Results for crystals of space group R3m: density, minimum direct gap and volume per atom

The following table gives calculated values of the density, minimum direct gap and volume per atom for 11 crystals of space group R3m. All calculations were carried out with AM05 in Quantum ESPRESSO.

| crystal | density (g/cm³) | minimum direct gap (eV) | volume per atom (Å³) |
|---|---|---|---|
| MgHgTeSe | 5.791 | 0.252 | 30.928 |
| GaAlSb2 | 4.869 | 0.291 | 29.006 |
| Zn2TeS | 5.114 | 0.301 | 23.577 |
| ZnCdTe2 | 5.736 | 0.745 | 31.336 |
| InGaZnO4 | 6.360 | 1.207 | 11.709 |
| Mg2TeS | 3.103 | 1.469 | 27.861 |
| ScZnInO4 | 5.444 | 1.862 | 12.600 |
| Al4As3P | 3.375 | 1.975 | 22.368 |
| GaAlN2 | 4.724 | 2.628 | 10.959 |
| BaTiO3 | 5.979 | 2.850 | 12.953 |
| LiNbO3 | 3.951 | 3.706 | 12.427 |

The volume per atom and the minimum direct gap largely ran against each other: a larger volume per atom usually came with a smaller minimum direct gap. An exception was found in Al4As3P and InGaZnO4. Although the volume per atom was larger for Al4As3P (22.368 Å³) than for InGaZnO4 (11.709 Å³), the minimum direct gap of Al4As3P was larger: 1.975 eV against 1.207 eV. For ScZnInO4 and LiNbO3, the volume per atom was almost the same (12.600 Å³ and 12.427 Å³), while the minimum direct gap was not (1.862 eV and 3.706 eV).